### Table of electron affinity, band gap and ionisation energy for single layers

For 7 single layers, electron affinity, band gap and ionisation energy were calculated with HSE06@PBE using GPAW 26.7.0. The results are listed below. Geometries come from an earlier relaxation with r2SCAN.

```
crystal    electron affinity (eV)  band gap (eV)  ionisation energy (eV)
CsF                          0.66            6.1                     6.8
SrO                          1.13            3.4                     4.5
SbPO4                        1.72            5.9                     7.7
Mo2TeSe2S                    3.48            1.8                     5.3
GaIn5Te6                     3.74            2.0                     5.7
YTe2I2                       4.31            1.7                     6.0
MgGeBr6                      5.20            2.7                     7.9
```

CsF has the largest band gap, 6.1 eV, and YTe2I2 the smallest, 1.7 eV. In most pairs of crystals, the one with the larger band gap has the smaller electron affinity. Compare MgGeBr6 and Mo2TeSe2S: MgGeBr6 has the larger band gap (2.7 eV, 1.8 eV), yet its electron affinity of 5.20 eV is larger than that of Mo2TeSe2S, 3.48 eV. Of the crystals, 3 contain tellurium. Their band gap averages 1.8 eV, against 4.5 eV for the remainder.